### Calculated layer spacing, energy above the bulk and mean nearest-neighbour distance of sheets that contain molybdenum

This table collects the layer spacing, energy above the bulk and mean nearest-neighbour distance of 11 sheets that contain molybdenum. Each value was calculated in SevenNet with SevenNet-l3i5+D3(BJ).

| crystal | form | layer spacing (Å) | energy above the bulk (J/m²) | mean nearest-neighbour distance (Å) |
|---|---|---|---|---|
| WMo2S6 | 2 layers | 5.98 | 0.565 | 2.401 |
| WMo3S8 | 2 layers | 5.99 | 0.561 | 2.402 |
| WMoS4 | 3 layers | 6.05 | 0.561 | 2.404 |
| MoS2 | 5 layers | 6.02 | 0.557 | 2.404 |
| WMo2Se2S4 | 2 layers | 6.07 | 0.565 | 2.433 |
| WMo2Se3S3 | 2 layers | 6.10 | 0.579 | 2.448 |
| Mo2Se3S | 2 layers | 6.44 | 0.475 | 2.473 |
| MoTeS | 4 layers | 6.45 | 0.597 | 2.523 |
| MoSe2 | 5 layers | 6.45 | 0.545 | 2.531 |
| WMoTeSe3 | 2 layers | 6.44 | 0.640 | 2.568 |
| MoTe4Br | 2 layers | 6.50 | 0.398 | 2.782 |

Of all entries, WMoTeSe3 shows the highest energy above the bulk and MoTe4Br the lowest, with values of 0.640 J/m² and 0.398 J/m². No clear trend connects the layer spacing with the energy above the bulk among these crystals. Although the layer spacing of Mo2Se3S (6.44 Å) is close to that of MoTeS (6.45 Å), their energy above the bulk differs clearly: 0.475 J/m² against 0.597 J/m².